Minimum optical phonon frequency, bulk modulus, maximum zone-centre phonon frequency without LO shift and shear modulus of crystals that contain arsenic

For each of 18 crystals that contain arsenic, the minimum optical phonon frequency, bulk modulus, maximum zone-centre phonon frequency without LO shift and shear modulus were calculated with SevenNet-0 in SevenNet and entered in the table below.

| crystal | min. optical phonon at Γ (cm⁻¹) | bulk modulus (GPa) | max. phonon at Γ, no LO shift (cm⁻¹) | shear modulus (GPa) |
|---|---|---|---|---|
| Ga3InSb2As2 (Pm) | 43 | 42.2 | 198 | 17.02 |
| CaIn2AsP (P6_3mc) | 30 | 51.3 | 229 | 23.84 |
| LaMnCrIr2As12 (P-1) | 42 | 117.1 | 254 | 33.24 |
| Ti5SnAs6 (C2/m) | 22 | 100.7 | 259 | 38.69 |
| KCo2SbAs (I4mm) | 78 | 40.1 | 267 | 15.74 |
| Co2SbAs (Cm) | 36 | 134.8 | 273 | 39.64 |
| MnCoAs4 (P2/m) | 76 | 137.9 | 273 | 37.16 |
| In3As2P (C222_1) | 53 | 46.4 | 293 | 19.69 |
| Al2Ga3Sb4As (Cm) | 51 | 46.5 | 294 | 18.15 |
| AlGa5As6 (Cm) | 58 | 59.8 | 305 | 27.53 |
| Al4Sb3As (Cm) | 57 | 52.2 | 306 | 19.46 |
| Al6Sb5As (P3m1) | 30 | 51.6 | 306 | 19.06 |
| Al2SbAs (R3m) | 68 | 55.0 | 314 | 21.78 |
| In4AsP3 (Cm) | 58 | 54.1 | 319 | 25.85 |
| Ru2AsP (Pmn2_1) | 60 | 145.3 | 328 | 36.71 |
| AlBSbAs (Pm) | 55 | 68.6 | 596 | 27.31 |
| AsPO4 (Cmcm) | -260 | 80.8 | 1035 | 38.15 |
| MgAs2H4O8 (P-1) | -432 | 23.8 | 3206 | 12.98 |

Whether the bulk modulus is high or low tells little about the maximum zone-centre phonon frequency without LO shift of these crystals. No crystal in the table exceeds MgAs2H4O8 in maximum zone-centre phonon frequency without LO shift (3206 cm⁻¹), and none falls below Ga3InSb2As2 (198 cm⁻¹).

Where the table gives a negative phonon frequency, this is taken to be an imaginary one, signifying that the structure cannot be regarded as stable in this form. It should be borne in mind that these calculations say nothing about whether every crystal listed can be synthesised. Some are known only on paper.